This entry covers 15 crystals that contain oxygen. Their mean nearest-neighbour distance, minimum direct gap and formation energy come from PBE+D3(BJ) calculations run in CP2K 2026.2.

```
crystal,structure,mean nearest-neighbour distance (Å),minimum direct gap (eV),formation energy (eV/atom)
Al2O3,R-3c,1.861,6.042,-3.089
MgO,Pm-3n,2.000,2.830,-2.472
AlInO3,C2/m,1.848,2.424,-2.288
In2Si2O7,C2/m,1.729,2.677,-2.249
Mg5Sn2O7,C2/m,2.083,1.463,-2.133
LaAgSO,P4/nmm,2.524,1.392,-2.077
AlGa2InO6,R3,1.945,2.498,-2.056
MgZnO2,P3m1,1.990,1.694,-2.033
AlH3O3,P2_12_12_1,1.131,5.912,-1.792
BaSn2PbO6,Pmm2,2.199,1.286,-1.784
SrSn2PbO6,Pmm2,2.169,1.667,-1.776
Li2HClO,Pnma,1.627,5.216,-1.730
AlSbO4,P3_221,1.791,2.484,-1.705
GeO2,C222_1,1.755,3.213,-1.465
Cs6IBrO2,P4/mmm,3.171,0.190,-1.360
```

As a rule, the minimum direct gap goes down as the mean nearest-neighbour distance goes up, though not in every case. Al2O3 and In2Si2O7 go against this: Al2O3 has a mean nearest-neighbour distance of 1.861 Å and In2Si2O7 one of 1.729 Å, but the minimum direct gap is 6.042 eV for Al2O3 and 2.677 eV for In2Si2O7, so that of Al2O3 is larger.

Whether all of these crystals can be made is not something these calculations show. A few of them exist only on paper.